Here are 9 point defects in crystals that contain barium, with their distance to the site's neighbours and change in volume per atom as calculated with r2SCAN using VASP.

```
crystal     crystal structure                      defect  mean distance to neighbours (Å)  change in volume (%)
BaReO3       cubic perovskite                      25% Bi                            2.230                  9.16
BaMg2Tl               Heusler  Zn-doped, cell of 32 atoms                            3.207                 -1.03
BaSrZrGeO6              F-43m   K-doped, cell of 40 atoms                            2.849                 -0.52
Ba3Si4               P4_2/mnm  Cs-doped, cell of 28 atoms                            3.567                  1.58
Ba2SrSn3O9              P-3m1  Cl-doped, cell of 30 atoms                            2.533                  6.18
BaO2                   I4/mmm  Sr-doped, cell of 24 atoms                            2.692                 -1.83
BaPtSb                  P-6m2  Ga-doped, cell of 24 atoms                            2.468                 -1.22
BaPd5                  P6/mmm   K-doped, cell of 36 atoms                            3.402                 -0.60
BaMg2Bi2                P-3m1                    16.7% Sn                            2.904                 -0.38
```

In this table, distance to the site's neighbours and change in volume per atom show no clear relation to each other. Cs-doped Ba3Si4 tops the list for distance to the site's neighbours with 3.567 Å, while BaReO3 with 25% Bi comes last with 2.230 Å. For distance to the site's neighbours, the 4 crystals that contain oxygen average 2.576 Å, against 3.110 Å for the others.